**Density, effective hole mass, mean nearest-neighbour distance and effective electron mass of crystals of space group P-6m2 that contain arsenic**

This brief collects calculated values of density, effective hole mass, mean nearest-neighbour distance and effective electron mass for 9 crystals of space group P-6m2 that contain arsenic. All calculations were done with r2SCAN in VASP.

\begin{tabular}{lrrrr}
\hline
crystal & density (g/cm³) & hole mass (mₑ) & mean nearest-neighbour distance (Å) & electron mass (mₑ) \\
\hline
CsZnAs & 4.9 & 0.2 & 2.9124 & 0.086 \\
BaLiAs & 4.4 & 0.2 & 2.9080 & 0.197 \\
Mg4As2Te & 3.0 & 0.5 & 2.5775 & 0.158 \\
Ca4As2Se & 2.5 & 1.0 & 2.8041 & 0.259 \\
KCa4AsO3 & 2.5 & 2.3 & 2.3756 & 0.424 \\
Mg4As2Se & 2.9 & 0.5 & 2.5334 & 0.165 \\
CsCa4AsO3 & 3.0 & 2.1 & 2.4048 & 0.416 \\
NaCa4AsO3 & 2.4 & 2.5 & 2.3610 & 0.371 \\
Mg4As2S & 2.5 & 0.5 & 2.4927 & 0.188 \\
\hline
\end{tabular}

On the whole, the effective hole mass and the density move in opposite directions: a larger effective hole mass mostly goes with a lower density. For CsCa4AsO3 and Mg4As2S, the relation is reversed. The effective hole mass of CsCa4AsO3 is larger (2.1 mₑ against 0.5 mₑ), but its density is higher (3.0 g/cm³ against 2.5 g/cm³).